## Calculated maximum gap near the Fermi level and maximum atomic spin moment of point defects in crystals that contain oxygen

The maximum gap near the Fermi level and maximum atomic spin moment given here for 12 point defects in crystals that contain oxygen are calculated values (PBE+U, SIESTA). Structural relaxation was carried out beforehand with PBEsol.

| crystal | crystal structure | defect | max. gap near the Fermi level (eV) | max. spin moment of an atom (μB) |
|---|---|---|---|---|
| Fe3PO7 | R3m | O vacancy (2-fold site), cell of 32 atoms | 1.288 | 4.283 |
| La3FeO6 | R3 | P-doped, cell of 30 atoms | 0.537 | 4.126 |
| CrHO2 | Cm | Cr vacancy, cell of 31 atoms | 1.608 | 2.855 |
| CuCrO2 | C2/m | Sc-doped, cell of 32 atoms | 1.994 | 2.793 |
| TiSi2O6 | C222 | Ta-doped, cell of 36 atoms | 3.397 | 0.803 |
| BaTiO3 | R3m | 8.33% N | 1.621 | 0.715 |
| TiO2 | P4_2/mnm | N-doped, cell of 24 atoms | 1.466 | 0.642 |
| ZrTiO4 | C2/m | N-doped, cell of 36 atoms | 1.813 | 0.640 |
| HfTiO4 | P2_12_12 | Hf vacancy, cell of 23 atoms | 2.763 | 0.632 |
| Ba3SiO5 | I4/mcm | Sb-doped, cell of 36 atoms | 1.712 | 0.270 |
| Li4CrMoO8 | Amm2 | Li vacancy (site 2 of 3), cell of 27 atoms | 2.792 | 0.234 |
| ZrHfTi2O8 | Pm | In-doped, cell of 24 atoms | 3.616 | 0.155 |

With 3.616 eV, the maximum gap near the Fermi level of In-doped ZrHfTi2O8 is the largest in the set. With 0.537 eV, that of P-doped La3FeO6 is the smallest. For most pairs of crystals in the table, the one with the larger maximum atomic spin moment has the smaller maximum gap near the Fermi level. Although the maximum atomic spin moment of Ta-doped TiSi2O6 (0.803 μB) is larger than that of Sb-doped Ba3SiO5 (0.270 μB), the maximum gap near the Fermi level of Ta-doped TiSi2O6 (3.397 eV) is larger than that of Sb-doped Ba3SiO5 (1.712 eV). A further exception is Sc-doped CuCrO2: its maximum atomic spin moment of 2.793 μB is larger than that of N-doped TiO2 (0.642 μB), yet its maximum gap near the Fermi level of 1.994 eV is larger than that of N-doped TiO2 (1.466 eV).